The following table holds calculated Fermi velocity and density of states near the Fermi level for 7 crystals of space group Immm. The calculations used PW91 and were run in FLEUR. All structures used here had first been relaxed with PBEsol. Mean atomic masses are given by the formula of each crystal and are not calculated results.

| crystal | mean atomic mass (u) | mean Fermi velocity (×10⁵ m/s) | DOS within 0.2 eV of the Fermi level (states/eV per atom) |
|---|---|---|---|
| Co2Pd | 74.76 | 2.9 | 1.105 |
| AlCo2Ir | 84.27 | 2.4 | 1.010 |
| TiVSi2 | 38.74 | 4.1 | 0.636 |
| VNi2 | 56.11 | 3.5 | 0.851 |
| InCd3 | 113.01 | 12.3 | 0.320 |
| Al2Cu | 39.17 | 10.9 | 0.339 |
| MnFe2Co | 56.39 | 3.0 | 0.946 |

The Fermi velocity and the density of states near the Fermi level mostly move in opposite directions: crystals with a higher Fermi velocity usually show a lower density of states near the Fermi level. Co2Pd and AlCo2Ir depart from this pattern. The Fermi velocity is higher for Co2Pd (2.9 ×10⁵ m/s) than for AlCo2Ir (2.4 ×10⁵ m/s), yet the density of states near the Fermi level of Co2Pd, at 1.105 states/eV per atom, is higher than the 1.010 states/eV per atom found for AlCo2Ir.